The table below lists the density of states near the Fermi level and Fermi velocity of 10 crystals of space group P4/mmm, all calculated with LDA in Quantum ESPRESSO. All crystal structures come from an earlier relaxation with PBEsol.

| crystal | DOS within 0.2 eV of the Fermi level (states/eV per atom) | mean Fermi velocity (×10⁵ m/s) |
|---|---|---|
| TaAu | 0.673 | 6.2 |
| Zr2BC | 0.353 | 6.8 |
| Pd2SiGe | 0.481 | 6.6 |
| Co3Pd | 1.133 | 3.1 |
| NiCu2Ru | 1.440 | 2.1 |
| Co2NiPt | 1.077 | 3.3 |
| Zr2PC | 0.326 | 7.0 |
| NbCrN2 | 0.459 | 5.9 |
| Zr2CO | 0.360 | 7.5 |
| NiPt2Ru | 1.532 | 3.0 |

The highest Fermi velocity we found belongs to Zr2CO, at 7.5 ×10⁵ m/s. The lowest belongs to NiCu2Ru, at 2.1 ×10⁵ m/s. Most of the time, the crystals whose Fermi velocity is higher are the ones whose density of states near the Fermi level is lower. This does not hold for TaAu and NbCrN2, though: the Fermi velocity of TaAu is higher (6.2 ×10⁵ m/s compared with 5.9 ×10⁵ m/s), yet its density of states near the Fermi level is higher than that of NbCrN2 (0.673 states/eV per atom compared with 0.459 states/eV per atom).